### Calculated mean nearest-neighbour distance and density of states near the Fermi level for crystals of space group P-6m2 that contain nitrogen

The following table gives mean nearest-neighbour distance and density of states near the Fermi level for 10 crystals of space group P-6m2 that contain nitrogen, as calculated by the unnamed code at the r2SCAN level.

```
crystal	mean nearest-neighbour distance (Å)	DOS within 0.2 eV of the Fermi level (states/eV per atom)
Ti4AlSiN2	2.2416	0.44
TaWN2	2.2008	0.41
Hf2CN	2.2635	0.22
TaWCN	2.1892	0.15
Zr5C2N3	2.3298	0.44
Zr2CN	2.2968	0.22
V2W3N5	2.1270	0.43
Ti2CN	2.0446	0.35
ZrTi3N4	2.1547	0.33
Nb4WC2N3	2.2177	0.34
```

For the 6 entries that contain carbon, the mean density of states near the Fermi level is 0.29 states/eV per atom. It is 0.40 states/eV per atom for all other entries. Across the listed crystals, density of states near the Fermi level and mean nearest-neighbour distance vary without a clear connection.

Not all of these crystals are necessarily makeable. The calculations do not address this, and some crystals exist only on paper.